Density of states near the Fermi level, degree of spin polarisation near the Fermi level, mean nearest-neighbour distance and net spin moment per atom of crystals that contain manganese

We used the unnamed code with PBEsol to calculate the density of states near the Fermi level, degree of spin polarisation near the Fermi level, mean nearest-neighbour distance and net spin moment per atom of 15 crystals that contain manganese, and the table summarizes what came out.

```
crystal      structure  DOS within 0.2 eV of the Fermi level (states/eV per atom)  degree of spin polarisation (%)  mean nearest-neighbour distance (Å)  net moment per atom (μB)
ThMnSe3           Cmcm                                                      0.217                               29                                2.669                       1.0
MnCo2Ge        Heusler                                                      0.313                               97                                2.448                       1.2
Mn2GaCo4Sn        R-3m                                                      0.445                               76                                2.426                       1.1
MnGaNi2         I4/mmm                                                      0.451                                7                                2.501                       1.0
MnGaNi        P6_3/mmc                                                      0.574                               29                                2.412                       1.0
Mn2SeS            R-3m                                                      0.616                               20                                2.500                       2.1
HfMnGe           P-62m                                                      0.865                               16                                2.560                       0.7
MnPd3       Cu3Au type                                                      0.999                                2                                2.725                       1.1
MnAlFeCo         F-43m                                                      1.015                               96                                2.430                       0.8
MnW               Cmm2                                                      1.022                               45                                2.482                       0.6
HfMnCo            Imma                                                      1.124                                6                                2.505                       0.4
MnFe2            P-3m1                                                      1.185                               52                                2.392                       1.7
MnCo4Ni3         P-4m2                                                      1.187                               28                                2.441                       1.4
MnCo3       Cu3Au type                                                      1.371                               34                                2.431                       0.3
SmMn2Si2        I4/mmm                                                      2.048                               61                                2.479                       1.8
```

There is a general tendency for the degree of spin polarisation near the Fermi level to be lower where the mean nearest-neighbour distance is larger. MnCo2Ge and MnGaNi go against this tendency: with a mean nearest-neighbour distance of 2.448 Å, MnCo2Ge exceeds MnGaNi (2.412 Å) in this respect, yet its degree of spin polarisation near the Fermi level, 97 %, is higher than that of MnGaNi, 29 %. The same holds for ThMnSe3 relative to MnGaNi2, where the mean nearest-neighbour distance is larger for ThMnSe3 (2.669 Å versus 2.501 Å) while the degree of spin polarisation near the Fermi level is higher for ThMnSe3, at 29 % against 7 %. MnAlFeCo and MnCo4Ni3 differ little in mean nearest-neighbour distance, at 2.430 Å and 2.441 Å, but clearly in degree of spin polarisation near the Fermi level, at 96 % and 28 %.